For 9 crystals of three elements, the table gives formation energy, density and volume per atom as calculated with PBE in VASP. Mean atomic masses are taken from the formula and are not results of the calculations. Densities from PBE are usually slightly too low, because the volumes it gives are usually slightly larger than measured.

```
crystal,structure,formation energy (eV/atom),density (g/cm³),mean atomic mass (u),volume per atom (Å³)
Ga4InSb5,Imm2,-0.147,5.33,100,31.26
In5As4N,Cm,-0.094,5.61,89,26.30
Zn3AsP,Cmme,0.009,5.05,60,19.85
Cd2RhW,Heusler,0.743,12.20,128,17.41
ZrHf3N2,Amm2,-1.255,11.57,109,15.67
AlIn2N3,R3,-0.339,5.87,50,14.08
Fe6CoNi,P4/mmm,-0.011,8.12,57,11.58
VNi3N,Pm-3m,0.099,7.33,48,10.92
YGa5N6,C2/m,-0.235,6.71,43,10.75
```

At the top of the range, Ga4InSb5 reaches a volume per atom of 31.26 Å³. At the bottom stands YGa5N6 with 10.75 Å³. As a rule, a larger volume per atom goes with a higher mean atomic mass in this table.

Against the trend, the mean atomic mass of Ga4InSb5 (100 u) is lower than that of Cd2RhW (128 u), even though the volume per atom of Ga4InSb5 is larger, 31.26 Å³ against 17.41 Å³. Taking the 3 crystals that contain indium as one group, their mean volume per atom is 23.88 Å³, against 14.36 Å³ for the rest.